## Results for crystals that contain sulfur: effective hole mass and minimum direct gap

For 8 crystals that contain sulfur, the following table gives the effective hole mass and minimum direct gap as calculated with revTPSS in VASP. The crystal structures come from an earlier relaxation with PBE. We take the mean atomic mass directly from the formula rather than from the calculations.

```
crystal      structure  mean atomic mass (u)  hole mass (mₑ)  minimum direct gap (eV)
Li4SeS            R-3m                 23.13           0.648                    3.655
BaCa7Zn4S12         Pm                 44.34           0.734                    2.360
BaZn4Pb7S12         Pm                 93.08           0.375                    1.643
Rb4SeS4          P-43m                 61.01           6.223                    1.484
Pb6Se5S             Cm                139.18           0.282                    1.317
LiInS2             R3m                 46.47           0.797                    0.876
Cd3TeSeS          Imm2                 95.98           0.195                    0.623
Pb3TeSeS            Cm                143.37           0.261                    0.600
```

The mean atomic mass and the effective hole mass largely run against each other: a higher mean atomic mass usually comes with a smaller effective hole mass. Rb4SeS4 and Li4SeS go against this tendency: Rb4SeS4 has the higher mean atomic mass (61.01 u against 23.13 u), yet its effective hole mass is larger (6.223 mₑ against 0.648 mₑ).